Distance to the site's neighbours, density of states near the Fermi level and change in volume per atom across point defects in crystals that contain iridium

So we have 8 point defects in crystals that contain iridium. For each, the table shows the distance to the site's neighbours, density of states near the Fermi level and change in volume per atom, calculated with PBE. The code was VASP.

| crystal | crystal structure | defect | mean distance to neighbours (Å) | DOS within 0.4 eV of the Fermi level (states/eV per atom) | change in volume (%) |
|---|---|---|---|---|---|
| Co3Ir | P6_3/mmc | Cu-doped, cell of 24 atoms | 2.5493 | 1.266 | -0.5 |
| SrIr2 | cubic Laves | Ni-doped, cell of 24 atoms | 2.7335 | 0.966 | -0.6 |
| HfIr3 | Cu3Au type | Ti-doped, cell of 32 atoms | 2.7587 | 0.722 | -0.8 |
| Sr2Zr2GaIr4 | C2/m | 25% Hf | 2.7515 | 0.612 | -0.2 |
| Sc4Ir7Si6 | Im-3m | Ge-doped, cell of 34 atoms | 2.5798 | 0.419 | 0.4 |
| Ti6Al16Ir7 | Fm-3m | Nb-doped, cell of 29 atoms | 3.0731 | 0.394 | 0.0 |
| HfIrSi2 | Pmn2_1 | Ga-doped, cell of 32 atoms | 2.7011 | 0.394 | 0.4 |
| NiIrSi2 | Pmn2_1 | 12.5% Pt | 2.6555 | 0.209 | 1.3 |

The density of states near the Fermi level runs from 0.209 states/eV per atom for NiIrSi2 with 12.5% Pt up to 1.266 states/eV per atom for Cu-doped Co3Ir. Now compare the change in volume per atom with the density of states near the Fermi level. A larger change in volume per atom mostly comes with a lower density of states near the Fermi level.

Here's an exception. The change in volume per atom of Cu-doped Co3Ir, -0.5 %, is larger than the -0.8 % of Ti-doped HfIr3. Even so, the density of states near the Fermi level of Cu-doped Co3Ir is higher: 1.266 states/eV per atom, where Ti-doped HfIr3 has 0.722 states/eV per atom. Mean density of states near the Fermi level: 0.341 states/eV per atom for the 3 crystals that contain silicon, 0.792 states/eV per atom for the others.